### Crystals of four elements: density, density of states near the Fermi level and mean nearest-neighbour distance

Here you will find 9 crystals of four elements, each with its density, density of states near the Fermi level and mean nearest-neighbour distance. None of these values are measured. They come from PBEsol calculations run in the unnamed code.

| crystal | structure | density (g/cm³) | DOS within 0.2 eV of the Fermi level (states/eV per atom) | mean nearest-neighbour distance (Å) |
|---|---|---|---|---|
| AlNiBN | P4/nmm | 4.983 | 0.17 | 1.676 |
| TiTaCN | P-6m2 | 10.055 | 0.70 | 2.183 |
| TiVMn2B2 | Fmm2 | 6.571 | 0.84 | 2.191 |
| TaNb3C2N2 | I4/mmm | 9.886 | 0.41 | 2.200 |
| La2VFeS6 | Fm-3m | 5.121 | 0.88 | 2.441 |
| FeCo3Ni3Pt | P-4m2 | 11.233 | 1.01 | 2.474 |
| ZrTi2VSi4 | Pmm2 | 4.849 | 0.56 | 2.555 |
| In2AuBiSe2 | I-4m2 | 7.207 | 0.17 | 2.666 |
| InNiAu2Sn2 | Immm | 11.578 | 0.45 | 2.737 |

Of the crystals in the table, 3 contain vanadium. Their density of states near the Fermi level averages 0.76 states/eV per atom, while the other crystals average 0.48 states/eV per atom. The density and the density of states near the Fermi level do not follow each other in any clear way here.